## Density of states near the Fermi level and defect formation energy for point defects in crystals that contain tin

Below are the density of states near the Fermi level and defect formation energy of 11 point defects in crystals that contain tin. All values were calculated at the PBE level with VASP.

```json
[
  {"crystal": "MnCoNiSn", "crystal structure": "F-43m", "defect": "Sn-on-Co antisite, cell of 32 atoms", "DOS within 0.4 eV of the Fermi level (states/eV per atom)": 0.702, "defect formation energy (eV)": 2.592},
  {"crystal": "Si3GeSn2", "crystal structure": "Imm2", "defect": "Si interstitial, cell of 31 atoms", "DOS within 0.4 eV of the Fermi level (states/eV per atom)": 0.169, "defect formation energy (eV)": 2.025},
  {"crystal": "GeSn3", "crystal structure": "P-4m2", "defect": "Sn interstitial, −1.6% biaxial strain in the (001) plane, cell of 33 atoms", "DOS within 0.4 eV of the Fermi level (states/eV per atom)": 0.240, "defect formation energy (eV)": 1.942},
  {"crystal": "Si5Ge2SnC4", "crystal structure": "P3m1", "defect": "Sn-on-Si antisite (site 3 of 5), cell of 36 atoms", "DOS within 0.4 eV of the Fermi level (states/eV per atom)": 0.205, "defect formation energy (eV)": 1.845},
  {"crystal": "Si3Sn", "crystal structure": "Pmma", "defect": "Sn interstitial, cell of 33 atoms", "DOS within 0.4 eV of the Fermi level (states/eV per atom)": 0.214, "defect formation energy (eV)": 1.516},
  {"crystal": "CuAg5Sn2", "crystal structure": "Pmm2", "defect": "Sn vacancy (site 1 of 2), cell of 31 atoms", "DOS within 0.4 eV of the Fermi level (states/eV per atom)": 0.304, "defect formation energy (eV)": 1.104},
  {"crystal": "TaSiSnC", "crystal structure": "Pmm2", "defect": "Ta vacancy, cell of 31 atoms", "DOS within 0.4 eV of the Fermi level (states/eV per atom)": 0.509, "defect formation energy (eV)": 0.748},
  {"crystal": "Ag6SnSb", "crystal structure": "Pmm2", "defect": "Ag vacancy (site 4 of 4), cell of 31 atoms", "DOS within 0.4 eV of the Fermi level (states/eV per atom)": 0.289, "defect formation energy (eV)": 0.317},
  {"crystal": "CaLaSn", "crystal structure": "P6_3/mmc", "defect": "Sn-on-Ca antisite, cell of 36 atoms", "DOS within 0.4 eV of the Fermi level (states/eV per atom)": 0.726, "defect formation energy (eV)": 0.146},
  {"crystal": "Zr4Hf3Sn", "crystal structure": "Pmm2", "defect": "Zr-on-Hf antisite (site 3 of 3), cell of 32 atoms", "DOS within 0.4 eV of the Fermi level (states/eV per atom)": 1.053, "defect formation energy (eV)": 0.027},
  {"crystal": "Ge3Sn", "crystal structure": "P6_3mc", "defect": "F interstitial, cell of 33 atoms", "DOS within 0.4 eV of the Fermi level (states/eV per atom)": 0.127, "defect formation energy (eV)": -2.431}
]
```

At the upper end of the density of states near the Fermi level values is the Zr-on-Hf antisite in Zr4Hf3Sn with 1.053 states/eV per atom. At the lower end is the F interstitial in Ge3Sn with 0.127 states/eV per atom. The density of states near the Fermi level does not follow the defect formation energy in any recognisable pattern here.